Below, 11 crystals that contain chlorine are listed together with their minimum direct gaps, which were obtained from optB88-vdW calculations in VASP 6.6.1. The structures used here had been relaxed beforehand with PBE+D3(BJ). The mean atomic mass in the table is not a result of the calculations but follows from the formula.

| crystal | structure | mean atomic mass (u) | minimum direct gap (eV) |
|---|---|---|---|
| NbBr2Cl2 | Cm | 64.7 | 0.9 |
| AlCuCl4 | P2/m | 38.7 | 1.9 |
| BaCl2 | fluorite | 69.4 | 5.4 |
| CuCl | P4_2/ncm | 49.5 | 2.2 |
| ZrHfCl8 | P2 | 55.3 | 3.6 |
| BaCl2 | CdI2 type | 69.4 | 4.8 |
| AlCl3 | C2/m | 33.3 | 5.2 |
| LiGaCl4 | C2/m | 36.4 | 3.1 |
| BaCl2 | Pnma | 69.4 | 5.0 |
| BaCl2 | P-62m | 69.4 | 4.5 |
| YTaBr7Cl | P1 | 86.5 | 1.5 |

No consistent trend of the minimum direct gap with the mean atomic mass could be identified in the table. The mean minimum direct gap is 4.9 eV for the 4 crystals that contain barium and 2.6 eV for all others.